Computed ionisation energy and electron affinity of films that contain germanium

For 16 films that contain germanium, I calculated the ionisation energy and electron affinity with HSE06@PBE in GPAW 26.7.0, and the results are in the table below. Relaxation of the structures was done earlier, with PBE.

```
crystal,crystal structure,film,ionisation energy (eV),electron affinity (eV)
GeO2(100),Pbcn,6.6 Å,9.768,6.3
In2Ge2O7(110),C2/m,16.0 Å,8.779,5.6
LiGeBO4(100),I-4,9.1 Å,8.563,3.5
HfGeO4(010),Cmmm,10.0 Å,8.278,5.7
MgGeO3(001),C2/c,7.7 Å,7.802,4.3
Ge2SiN4(010),P2_1/m,4.6 Å,6.844,5.2
GeSe2(100),Fdd2,9.8 Å,5.992,4.1
ZnGeP2(110),I-42d,5.8 Å,5.882,5.0
Ge2SnTe2Se(11-20),P3m1,6.3 Å,5.085,4.1
ZrGeTe4(110),Cmc2_1,7.7 Å,5.046,4.1
Ge2Sn2Te3Se(010),Cm,6.5 Å,5.000,4.0
GeTe(11-20),R3m,16.9 Å,4.964,3.9
Si3Ge2(100),C2/m,"17.1 Å, H-capped",4.884,3.4
SiGe(010),Pmm2,"21.8 Å, H-capped",4.816,3.5
Si2Ge3Sn(010),Imm2,"6.1 Å, H-capped",4.625,3.2
CaMgGe(110),half-Heusler,19.2 Å,3.903,2.8
```

GeO2(100) has the highest ionisation energy in the table, at 9.768 eV, and CaMgGe(110) the lowest, at 3.903 eV. There is a tendency for a larger electron affinity to come with a higher ionisation energy. ZnGeP2(110) doesn't follow this. Its electron affinity is larger than that of LiGeBO4(100) (5.0 eV against 3.5 eV), yet its ionisation energy, 5.882 eV, is lower than the 8.563 eV of LiGeBO4(100). Taking the 5 crystals that contain oxygen, the mean ionisation energy is 8.638 eV, against 5.186 eV for the rest.